# Table of density and volume per atom, crystals of space group Imm2

Calculated values (PBE, VASP) of the density and volume per atom are tabulated for 9 crystals of space group Imm2. The mean atomic mass requires no calculation beyond the formula. The volumes from PBE usually exceed measured values slightly, which makes the densities slightly too low. Calculations like these leave open whether all of the crystals can be made, and some of them exist only on paper.

| crystal | density (g/cm³) | volume per atom (Å³) | mean atomic mass (u) |
|---|---|---|---|
| TaCrN2 | 11.2 | 9.661 | 65 |
| Ge2Pb5C3 | 8.4 | 24.178 | 122 |
| Hf3C3N8 | 7.9 | 10.315 | 49 |
| HfTi3 | 7.2 | 18.667 | 81 |
| MgHfAl2O6 | 6.0 | 9.751 | 35 |
| Ge2SnTe2Se | 5.8 | 28.372 | 100 |
| Ga2InSb3 | 5.3 | 32.070 | 103 |
| Sc3AlInN5 | 5.1 | 11.284 | 35 |
| NbCrO4 | 3.2 | 17.816 | 35 |

The largest volume per atom in the table is found for Ga2InSb3 (32.070 Å³), the smallest for TaCrN2 (9.661 Å³). The volume per atom and the mean atomic mass tend to increase together. Sc3AlInN5 and TaCrN2 run against this. Sc3AlInN5 has the larger volume per atom (11.284 Å³ against 9.661 Å³), but its mean atomic mass, 35 u, is lower than the 65 u of TaCrN2. The tendency is also not followed by NbCrO4 when compared with Hf3C3N8. Although a larger volume per atom is recorded for NbCrO4 (17.816 Å³, against 10.315 Å³ for Hf3C3N8), its mean atomic mass of 35 u is lower than that of Hf3C3N8, which is 49 u.